### Comparing lead-doped crystals that contain oxygen by maximum gap near the Fermi level and change in volume per atom

Below you will find 10 lead-doped crystals that contain oxygen. Their maximum gap near the Fermi level and change in volume per atom were calculated with PBEsol, and Quantum ESPRESSO was the program used.

| crystal | crystal structure | defect | max. gap near the Fermi level (eV) | change in volume (%) |
|---|---|---|---|---|
| AlGaIn2O6 | P-6m2 | Pb-doped, cell of 30 atoms | 0.8 | 2.10 |
| YCuO2 | R-3m | Pb-doped, cell of 28 atoms | 1.6 | 1.28 |
| LiIO3 | P6_3 | Pb-doped, cell of 30 atoms | 2.1 | 11.69 |
| SrTiO3 | cubic perovskite | Pb-doped, cell of 35 atoms | 1.9 | 0.31 |
| LiTaO3 | R3c | Pb-doped, cell of 40 atoms | 2.4 | 5.88 |
| AlBO3 | R-3c | Pb-doped, cell of 40 atoms | 3.8 | 6.74 |
| BaZrO3 | cubic perovskite | Pb-doped, cell of 35 atoms | 3.3 | -0.15 |
| MgAlInO4 | R3m | Pb-doped, cell of 28 atoms | 1.1 | 6.05 |
| LaAlO3 | I4/mcm | Pb-doped, cell of 40 atoms | 2.5 | 6.03 |
| Ba2TaBiO6 | R-3 | Pb-doped, cell of 40 atoms | 1.5 | -0.28 |

Within this table, knowing the change in volume per atom of a crystal does not help to predict its maximum gap near the Fermi level in any clear way. A quick scan shows that the maximum gap near the Fermi level ranges from 0.8 eV for Pb-doped AlGaIn2O6 up to 3.8 eV for Pb-doped AlBO3.